Crystals of three elements: density and volume per atom

This table lists the density and volume per atom of 10 crystals of three elements, calculated with PBE in the unnamed code. The mean atomic mass is determined by the formula and is therefore independent of the method used.

\begin{tabular}{lrrrr}
\hline
crystal & structure & mean atomic mass (u) & density (g/cm³) & volume per atom (Å³) \\
\hline
Ge3SnO8 & Cmmm & 39 & 6.16 & 10.4 \\
TaAl2O5 & C2/m & 39 & 5.84 & 11.2 \\
ZrTi3O8 & Cmmm & 30 & 4.47 & 11.2 \\
Hf2SiO4 & spinel & 64 & 9.16 & 11.6 \\
Mg6NbSi & Amm2 & 33 & 2.77 & 20.0 \\
Ti2Te2S & R-3m & 77 & 5.58 & 22.8 \\
TaTl3P2 & P-3m1 & 143 & 9.25 & 25.6 \\
Sn3Se2S & P-3m1 & 91 & 5.64 & 26.8 \\
ZrNbSe3 & P6/mmm & 84 & 4.70 & 29.7 \\
CdHg2Te3 & P6\_3mc & 149 & 6.77 & 36.7 \\
\hline
\end{tabular}

In general, a larger volume per atom is accompanied by a higher mean atomic mass, with some exceptions. ZrNbSe3 and TaTl3P2 run against the tendency: with a volume per atom of 29.7 Å³ against 25.6 Å³, ZrNbSe3 has the larger volume per atom, whereas its mean atomic mass, 84 u against 143 u, is lower.